### Volume per atom, band gap and density across a set of crystals that contain oxygen

The table lists 15 crystals that contain oxygen together with their volume per atom, band gap and density, as calculated with r2SCAN+rVV10 in the unnamed code.

| crystal | volume per atom (Å³) | band gap (eV) | density (g/cm³) |
|---|---|---|---|
| SrVO3 (cubic perovskite) | 11.24 | 0.00 | 5.5 |
| GeSnCO (P3m1) | 15.24 | 0.00 | 6.0 |
| Sr2LiReO6 (P4/mmm) | 12.02 | 0.31 | 6.4 |
| SrTiAl2O6 (P4/mmm) | 9.74 | 0.55 | 4.9 |
| HfWO5 (Pm) | 13.35 | 1.07 | 7.9 |
| MgZn3Cd2O6 (R3) | 13.02 | 1.11 | 5.8 |
| SiGeSn2O8 (Cmmm) | 10.19 | 2.37 | 6.3 |
| In2Ge2O7 (C2/m) | 12.86 | 2.77 | 5.7 |
| AlGaIn2O6 (R3) | 10.50 | 2.88 | 6.7 |
| Mg6TeSeO12 (R-3) | 10.56 | 3.48 | 4.3 |
| GeO2 (Fd-3m) | 20.62 | 3.77 | 2.8 |
| ThGeO4 (I4_1/amd) | 14.28 | 4.67 | 7.1 |
| ZrHfO4 (Pmmn) | 11.09 | 4.77 | 8.3 |
| Ba2TaInO6 (Fm-3m) | 14.18 | 4.82 | 7.8 |
| YPO4 (I4_1/amd) | 11.86 | 6.60 | 4.3 |

ZrHfO4 comes out on top for density with 8.3 g/cm³, while GeO2 sits at the bottom with 2.8 g/cm³. Knowing the volume per atom of a crystal in this table tells us little about its density. The density follows directly from two numbers: the mean atomic mass in u and the volume per atom in Å³. Their ratio, times 1.6605, is the density in g/cm³. With a volume per atom of 11.24 Å³ for SrVO3 and 11.09 Å³ for ZrHfO4, the two are close, yet the density is 5.5 g/cm³ for SrVO3 and 8.3 g/cm³ for ZrHfO4.